## Crystals that contain gallium: density and c-axis product of resistivity and mean free path

Here we compare 11 crystals that contain gallium. For each, the table gives the density and c-axis product of resistivity and mean free path. These were calculated with PBEsol, using VASP.

| crystal | structure | density (g/cm³) | c-axis product of resistivity and mean free path (×10⁻¹⁶ Ω m²) |
|---|---|---|---|
| Ga3AsN2 | P3m1 | 5.9 | 67.6 |
| NbGa3 | I4/mmm | 8.1 | 35.5 |
| GaHgTe2 | R-3m | 8.5 | 20.0 |
| MgGa3Pt | I4mm | 8.1 | 19.8 |
| LaGa2 | I4_1/amd | 6.7 | 16.5 |
| TiGa3 | I4/mmm | 7.0 | 15.2 |
| GaAgTe2 | R-3m | 7.5 | 12.2 |
| GaPb | NiAs type | 8.9 | 11.1 |
| SrGa2Ag3 | P6/mmm | 7.5 | 11.0 |
| AlGa2Co2 | P-3m1 | 7.1 | 9.7 |
| VGa2 | P6/mmm | 7.5 | 9.1 |

In this table, knowing the c-axis product of resistivity and mean free path of a crystal tells us little about its density. Of all crystals in the table, Ga3AsN2 has the largest c-axis product of resistivity and mean free path, at 67.6 ×10⁻¹⁶ Ω m². The smallest c-axis product of resistivity and mean free path belongs to VGa2, at 9.1 ×10⁻¹⁶ Ω m².